# Computed work function and density of states near the Fermi level for a set of films with (100) faces that contain silicon

Calculations with PBEsol in GPAW yielded the work function and density of states near the Fermi level of 16 films with (100) faces that contain silicon, which are listed below.

<table>
<tr><th>crystal</th><th>crystal structure</th><th>film</th><th>work function (eV)</th><th>DOS within 0.2 eV of the Fermi level (states/eV per atom)</th></tr>
<tr><td>CePt2Si2(100)</td><td>P4/nmm</td><td>6.3 Å</td><td>4.2</td><td>1.91</td></tr>
<tr><td>TiNiSi(100)</td><td>Pnma</td><td>6.1 Å</td><td>4.7</td><td>0.77</td></tr>
<tr><td>TiMoSi3Ge(100)</td><td>C2</td><td>6.2 Å</td><td>4.4</td><td>0.68</td></tr>
<tr><td>TiNbSi4(100)</td><td>Amm2</td><td>5.3 Å</td><td>4.6</td><td>0.66</td></tr>
<tr><td>WMoSi4(100)</td><td>Cmmm</td><td>6.8 Å</td><td>4.3</td><td>0.64</td></tr>
<tr><td>W2Mo3Si10(100)</td><td>–</td><td>8 Å, W at the surface</td><td>5.0</td><td>0.58</td></tr>
<tr><td>W2MoSi4Ge2(100)</td><td>Fmm2</td><td>9.2 Å</td><td>4.4</td><td>0.56</td></tr>
<tr><td>TiMoSi2(100)</td><td>Imm2</td><td>9.2 Å</td><td>3.9</td><td>0.55</td></tr>
<tr><td>CaSi(100)</td><td>–</td><td>11 Å, Ca at the surface</td><td>3.5</td><td>0.54</td></tr>
<tr><td>Co2NiSi6(100)</td><td>Immm</td><td>3.8 Å</td><td>4.8</td><td>0.54</td></tr>
<tr><td>Ti3Si2C(100)</td><td>–</td><td>10 Å, C at the surface</td><td>3.0</td><td>0.52</td></tr>
<tr><td>NiPdSiGe(100)</td><td>Pmn2_1</td><td>5.2 Å</td><td>4.5</td><td>0.44</td></tr>
<tr><td>NiSi(100)</td><td>Pmmn</td><td>8.9 Å</td><td>4.8</td><td>0.39</td></tr>
<tr><td>NiPtSi2(100)</td><td>Pmn2_1</td><td>14.0 Å</td><td>4.9</td><td>0.35</td></tr>
<tr><td>Zr5Ga9Si6(100)</td><td>–</td><td>10 Å, Si at the surface</td><td>4.3</td><td>0.32</td></tr>
<tr><td>Pt2SiGe(100)</td><td>–</td><td>7 Å, Ge at the surface</td><td>4.9</td><td>0.27</td></tr>
</table>

In the present data, the density of states near the Fermi level gives no reliable indication of the work function. A similar density of states near the Fermi level does not imply a similar work function, as TiMoSi2(100) (0.55 states/eV per atom, 3.9 eV) and Co2NiSi6(100) (0.54 states/eV per atom, 4.8 eV) show.